For 12 crystals that contain lead, the table gives the density and volume per atom as calculated with PET-OMat-S. The calculations were run in UPET. I added the mean atomic mass for comparison. It comes from the formula, not from the calculations.

```
crystal               density (g/cm³)  volume per atom (Å³)  mean atomic mass (u)
PbBi (P4/mmm)                    10.8                 32.13                208.09
AgPb (P4/nmm)                    10.6                 24.58                157.53
TiSnPb3C3 (P3m1)                  8.4                 20.36                103.03
CdPb4Te5 (C2/m)                   7.7                 34.08                157.92
CaRuPbBiO6 (F-43m)                7.3                 14.83                 65.33
LiPbN (P4_2/mmc)                  7.2                 17.50                 76.05
SnPb5Se2S4 (P1)                   7.2                 27.73                120.07
Ba2TiPbO6 (Fm-3m)                 7.1                 14.67                 62.57
Ag2SiPbO4 (P-6m2)                 6.6                 16.18                 64.38
La6MgPb (Cm)                      6.5                 34.11                133.12
Pb2TeSe (P3m1)                    6.3                 40.92                155.24
Ca2Pb (antifluorite)              4.3                 37.14                 95.79
```

Looking down the columns, the crystals with the higher mean atomic mass usually also have the larger volume per atom. AgPb and Ca2Pb go against this. The mean atomic mass of AgPb is higher (157.53 u against 95.79 u), but its volume per atom is smaller than that of Ca2Pb (24.58 Å³ against 37.14 Å³).

The mean atomic mass is almost the same for AgPb and Pb2TeSe, 157.53 u and 155.24 u, while the volume per atom differs clearly, 24.58 Å³ against 40.92 Å³. On average, the volume per atom is 15.23 Å³ for the 3 crystals that contain oxygen and 29.84 Å³ for the remaining ones. The smallest volume per atom belongs to Ba2TiPbO6, at 14.67 Å³. The largest belongs to Pb2TeSe, at 40.92 Å³. Keep in mind that these calculations say nothing about whether each crystal can actually be made. Some of them are known only on paper.